Calculated band gap, electron affinity and ionisation energy for 10 single layers follow. Method: HSE06, program: VASP. Before this step, each structure was relaxed with PBE.

```
crystal,band gap (eV),electron affinity (eV),ionisation energy (eV)
As2Se3,2.58,3.45,6.037
HfBrN,3.19,3.70,6.894
SrCdBr4,4.40,3.80,8.197
BP,1.40,4.04,5.444
ZrBrN,2.89,4.27,7.161
MnSb2Te2Se2,1.05,4.37,5.420
Y2Te2S,1.35,4.80,6.157
Zr4Se7S,1.22,4.97,6.191
PtPbSe4,0.49,5.43,5.917
TiBrN,1.55,5.43,6.985
```

Ionisation energy is highest for SrCdBr4, at 8.197 eV, and lowest for MnSb2Te2Se2, at 5.420 eV. A larger band gap generally goes with a higher ionisation energy, though not in every case. As2Se3 and Zr4Se7S break the pattern. Band gap: 2.58 eV for As2Se3, 1.22 eV for Zr4Se7S. Ionisation energy: 6.037 eV for As2Se3, 6.191 eV for Zr4Se7S, so the ionisation energy of As2Se3 is lower.